The table below lists the density of states near the Fermi level and maximum atomic spin moment of 6 crystals that contain zirconium, as calculated with LDA (VWN) in FLEUR MaX-R8.1. Before the values were computed, the structures were relaxed with PBE. The mean atomic mass is included for reference. It is fixed by the formula and does not come from the calculations.

```
crystal       structure  mean atomic mass (u)  DOS within 0.2 eV of the Fermi level (states/eV per atom)  max. spin moment of an atom (μB)
ZrCu          CsCl type                 77.39                                                        1.4                             0.000
ZrMn2       cubic Laves                 67.03                                                        1.3                             0.691
ZrTi2TaVN5         Imm2                 48.89                                                        0.6                             0.409
ZrCrN2           P4/mmm                 42.81                                                        0.4                             2.542
ZrRuPb2O6          C2/m                 70.27                                                        0.3                             1.195
Sr2ZrRuO6          C2/m                 46.35                                                        0.3                             1.231
```

- The maximum atomic spin moment ranges from 0.000 μB for ZrCu to 2.542 μB for ZrCrN2.
- If the crystals are compared pairwise, the one with the larger maximum atomic spin moment mostly has the lower mean atomic mass.
- Exceptions do occur. For ZrRuPb2O6, a maximum atomic spin moment of 1.195 μB is found together with a mean atomic mass of 70.27 u, and for ZrTi2TaVN5, a maximum atomic spin moment of 0.409 μB together with a mean atomic mass of 48.89 u. Thus ZrRuPb2O6 has the larger maximum atomic spin moment, but its mean atomic mass is higher.